For 9 crystals of space group R-3m, the mean nearest-neighbour distance and density given here were calculated with rev-vdW-DF2, using CP2K. The mean atomic mass in the table is not a result of the calculations but follows directly from the chemical formula.

| crystal | mean nearest-neighbour distance (Å) | density (g/cm³) | mean atomic mass (u) |
|---|---|---|---|
| TlBiS2 | 2.9609 | 7.16 | 119 |
| Li2HCl | 2.3166 | 1.59 | 13 |
| Bi2Se3 | 2.9495 | 7.32 | 131 |
| Sb2Te2Se | 3.0434 | 6.01 | 116 |
| GaInN2 | 2.2313 | 7.72 | 53 |
| InCo3SnS2 | 2.3199 | 7.10 | 68 |
| TlSbSe2 | 3.0162 | 6.89 | 121 |
| NaBiTe2 | 3.2121 | 6.01 | 122 |
| ZrTiC2 | 2.2451 | 5.89 | 41 |

A tendency can be seen for the mean nearest-neighbour distance to be larger in those crystals whose mean atomic mass is higher. The tendency does not hold for Bi2Se3 and Sb2Te2Se. With a mean atomic mass of 131 u, Bi2Se3 exceeds Sb2Te2Se (116 u) in this respect, but its mean nearest-neighbour distance of 2.9495 Å is smaller than that of Sb2Te2Se, which is 3.0434 Å. Among the crystals listed, NaBiTe2 has the largest mean nearest-neighbour distance, at 3.2121 Å, and GaInN2 the smallest, at 2.2313 Å.